The calculated Poisson's ratio, minimum optical phonon frequency and minimum direct gap of a set of crystals of space group R-3m

The table brings together 16 crystals of space group R-3m and their Poisson's ratio, minimum optical phonon frequency and minimum direct gap, every figure the result of a calculation with PBEsol, run in Quantum ESPRESSO.

```
crystal	Poisson's ratio	min. optical phonon at Γ (cm⁻¹)	minimum direct gap (eV)
NaScF4	0.281	123.39	6.3
CsAsF6	0.310	33.50	5.2
Cs2ClF	0.316	46.55	5.1
K5ICl4	0.274	39.00	3.5
NaYS2	0.232	128.19	3.0
K4SeS	0.292	60.36	2.3
CsInS2	0.296	56.13	2.0
Ca2SbI	0.258	51.88	1.4
Y2ScAlN4	0.250	104.03	1.2
GaInCu2O4	0.365	42.90	1.1
NaPt2S3	0.313	64.71	1.0
CuRhO2	0.387	136.92	1.0
SrHfN2	0.207	101.89	0.8
NaP3	0.442	55.44	0.8
Zn3CdO4	0.347	79.19	0.3
SnPbTe2	0.235	34.85	0.2
```

There is no obvious pattern linking the minimum direct gap to the Poisson's ratio in this set. NaP3 has the highest Poisson's ratio in the table, 0.442, and SrHfN2 the lowest Poisson's ratio, 0.207.